# Lattice parameter a and effective electron mass of crystals of space group Cc from calculation

Calculations with r2SCAN in the unnamed plane-wave code supply the lattice parameter a and effective electron mass of the 6 crystals of space group Cc gathered in the following table.

<table>
<tr><th>crystal</th><th>a (Å)</th><th>electron mass (mₑ)</th></tr>
<tr><td>HfSi3Ge2N8</td><td>8.0496</td><td>0.421</td></tr>
<tr><td>Si3Ge2SnN8</td><td>8.1029</td><td>0.359</td></tr>
<tr><td>Si3Ge3N8</td><td>7.9982</td><td>0.374</td></tr>
<tr><td>ZnSnSbP</td><td>8.4655</td><td>0.048</td></tr>
<tr><td>Si3GeSn2N8</td><td>8.3364</td><td>0.378</td></tr>
<tr><td>Si3Sn3N8</td><td>8.5455</td><td>0.338</td></tr>
</table>

Of the crystals listed, Si3Sn3N8 has the largest lattice parameter a, 8.5455 Å, and Si3Ge3N8 the smallest, 7.9982 Å. In general, a larger effective electron mass goes with a smaller lattice parameter a, though not in every case. For HfSi3Ge2N8, the effective electron mass of 0.421 mₑ exceeds the 0.374 mₑ of Si3Ge3N8, yet its lattice parameter a is larger, 8.0496 Å against 7.9982 Å, contrary to the trend.